The table holds 10 crystals of space group P-6m2. It lists their mean nearest-neighbour distance, density and formation energy. GPAW was used to compute these with rSCAN. The column for mean atomic mass needs no calculation. It follows directly from the formula.

```
crystal    mean nearest-neighbour distance (Å)  density (g/cm³)  formation energy (eV/atom)  mean atomic mass (u)
Au2SnBi                                  2.859           12.138                       −0.05                180.41
AgAu2Sn                                  2.808           11.765                        0.02                155.13
Ba2Cu2AsP                                2.765            5.753                       −0.86                 84.61
Ca2Cu2AsP                                2.596            4.529                       −0.95                 52.19
Cd2Cu2AsP                                2.535            7.156                        0.03                 76.30
Mg2Cu2AsP                                2.497            4.791                       −0.40                 46.93
SiGe                                     2.383            3.910                        0.03                 50.36
LaYBe3As4                                2.360            4.432                       −0.70                 61.62
Ta2VN3                                   2.161           12.482                       −1.30                 75.81
VW2N3                                    2.136           13.200                       −0.62                 76.77
```

The mean atomic mass mostly grows with the density. A few crystals may break this pattern. Compare Ta2VN3 with Ba2Cu2AsP. The density is higher for Ta2VN3, at 12.482 g/cm³ against 5.753 g/cm³. The mean atomic mass of Ta2VN3, 75.81 u, is nevertheless lower than that of Ba2Cu2AsP, 84.61 u.

The atoms of Ba2Cu2AsP are heavier than those of Ta2VN3. Yet Ba2Cu2AsP is the less dense of the two. Its atoms take up more room, with 24.4 Å³ per atom against 10.1 Å³. Density is the mean atomic mass over the volume per atom. So the larger volume explains the result. Another exception follows from Mg2Cu2AsP and LaYBe3As4. For Mg2Cu2AsP, the density is 4.791 g/cm³. For LaYBe3As4, it is 4.432 g/cm³. So Mg2Cu2AsP has the higher density. The mean atomic mass of Mg2Cu2AsP, however, is lower: 46.93 u against 61.62 u. The volume per atom of LaYBe3As4 is 23.1 Å³. For Mg2Cu2AsP it is 16.3 Å³. Density equals mean atomic mass divided by volume per atom. The larger volume outweighs the heavier atoms of LaYBe3As4. This is why LaYBe3As4 is less dense than Mg2Cu2AsP. Among the crystals here, 5 contain arsenic. For these, the density averages 5.332 g/cm³. For all others it averages 10.699 g/cm³. Calculations of this kind do not show whether all of these crystals can be made. Some exist only on paper.